Calculated electron affinity, band gap and ionisation energy for films with (001) faces

For 8 films with (001) faces, the electron affinity, band gap and ionisation energy were calculated with r2SCAN, using VASP, and the results are collected in the following table. The calculations use structures that had previously been relaxed with PBEsol.

```
crystal      crystal structure    film  electron affinity (eV)  band gap (eV)  ionisation energy (eV)
NaBr(001)            rock salt  11.9 Å                     1.6            5.1                   6.702
CaSe(001)            rock salt  14.7 Å                     2.4            2.5                   4.982
TeO2(001)             P4_32_12   9.3 Å                     2.7            2.7                   5.396
ZrO2(001)               P2_1/c   5.2 Å                     3.0            4.4                   7.407
SiO2(001)               rutile   8.0 Å                     3.8            3.3                   7.118
LiGaO2(001)           I4_1/amd   4.3 Å                     4.5            1.5                   6.005
GeSnO4(001)            P-42_1m  12.2 Å                     5.6            0.5                   6.116
SnO2(001)               rutile   9.6 Å                     5.8            1.1                   6.853
```

On the whole, the crystals with the larger band gap are those with the smaller electron affinity. ZrO2(001) and CaSe(001) form an exception: with band gap values of 4.4 eV and 2.5 eV, the electron affinity of ZrO2(001) (3.0 eV) is larger than that of CaSe(001) (2.4 eV). The electron affinity is largest for SnO2(001), at 5.8 eV, and smallest for NaBr(001), at 1.6 eV.